We start from a table of 12 crystals that contain oxygen. The columns give the band gaps, which were obtained from LAK calculations run in VASP. The structures used here were relaxed beforehand with LDA. Note the difference in kind here: the mean atomic mass comes from the formula alone, not from the calculations.

\begin{tabular}{lrr}
\hline
crystal & mean atomic mass (u) & band gap (eV) \\
\hline
FeSiGeO6 (P2) & 28.1 & 0.813 \\
Sr2HfRuO6 (I4/m) & 55.1 & 0.000 \\
AlInO3 (R3c) & 38.0 & 3.630 \\
TiTa2NbO8 (Cmm2) & 52.6 & 0.000 \\
Ta2O5 (I4/mmm) & 63.1 & 2.336 \\
BaZrO3 (cubic perovskite) & 55.3 & 3.931 \\
WO2 (rutile) & 71.9 & 0.000 \\
CaZrO3 (P3m1) & 35.9 & 4.235 \\
CaMgSi2O6 (C2/c) & 21.7 & 6.353 \\
ZrHfO4 (C2/c) & 55.6 & 4.980 \\
HfO2 (Pca2\_1) & 70.2 & 5.232 \\
Sr2HfFeO6 (Fm-3m) & 50.6 & 0.000 \\
\hline
\end{tabular}

The mean atomic mass alone does not settle the band gap. For Sr2HfRuO6 and BaZrO3, the mean atomic mass is 55.1 u and 55.3 u, nearly equal, but the band gap is 0.000 eV and 3.931 eV. In this set of crystals, knowing the mean atomic mass tells us little about the band gap. Splitting the table helps here. The 3 crystals that contain zirconium average 4.382 eV in band gap, while the rest average 2.040 eV.